Using UPET with PET-OMAD-S, formation energy and density were computed for 19 crystals that contain hafnium, and these values make up the table below. Only the mean atomic mass was obtained without calculation, simply from the formula.

\begin{tabular}{lrrr}
\hline
crystal & mean atomic mass (u) & formation energy (eV/atom) & density (g/cm³) \\
\hline
Hf2Ga (I4/mcm) & 142 & -0.4456 & 12.345 \\
Hf7TaSi8 (Pmmm) & 103 & -0.5000 & 10.115 \\
HfSi (Cmmm) & 103 & -0.5308 & 9.969 \\
Hf2CN (Pmmn) & 96 & -1.5548 & 13.458 \\
Hf2CN (P4/mmm) & 96 & -1.5507 & 13.488 \\
Hf2TaC3 (C2/m) & 96 & -0.9579 & 13.543 \\
Hf4ZnAl4Ga2Ag (P-1) & 95 & -0.4207 & 9.410 \\
HfTiSe4 (P-4m2) & 90 & -0.8805 & 6.847 \\
HfAlN (Pmn2\_1) & 73 & -0.8087 & 9.258 \\
Zr2HfTiN2 (Amm2) & 73 & -1.4161 & 8.272 \\
ZrHf3Si8 (Cm) & 71 & -0.6904 & 7.361 \\
Zr2HfNbSi4 (Pmmm) & 71 & -0.5523 & 6.967 \\
HfTi2Ta2NbN6 (Pmm2) & 68 & -1.5577 & 10.932 \\
HfTiMo2Si4 (C2/m) & 66 & -0.4246 & 7.271 \\
Ca2Hf2SiCl5 (Immm) & 64 & -1.5862 & 4.796 \\
Hf2SiN4 (Pm) & 63 & -1.3183 & 7.339 \\
MgHf2B6 (R-3m) & 50 & -0.7280 & 8.516 \\
Zr2HfB6 (R-3m) & 47 & -1.0717 & 7.880 \\
HfSi6Ge3C4 (R3m) & 44 & 0.0664 & 5.127 \\
\hline
\end{tabular}

At the top of the range stands Hf2TaC3, with a density of 13.543 g/cm³. At the bottom stands Ca2Hf2SiCl5, with 4.796 g/cm³. As a rule, though not without exceptions, a higher mean atomic mass goes together with a higher density in this table.

HfTiSe4 runs against this trend. Its mean atomic mass is higher than that of MgHf2B6 (90 u against 50 u), yet its density is lower (6.847 g/cm³ against 8.516 g/cm³). Why is HfTiSe4 less dense than MgHf2B6 despite its heavier atoms? Each atom occupies more space (21.92 Å³ against 9.67 Å³), and since density is mean atomic mass over volume per atom, this outweighs the extra mass. For Hf2TaC3 the mean atomic mass is 96 u, for Hf4ZnAl4Ga2Ag it is 95 u, nearly equal. Their density, however, is 13.543 g/cm³ and 9.410 g/cm³ respectively. Among the crystals, 8 contain silicon. Their mean density is 7.368 g/cm³, while that of the others is 10.359 g/cm³.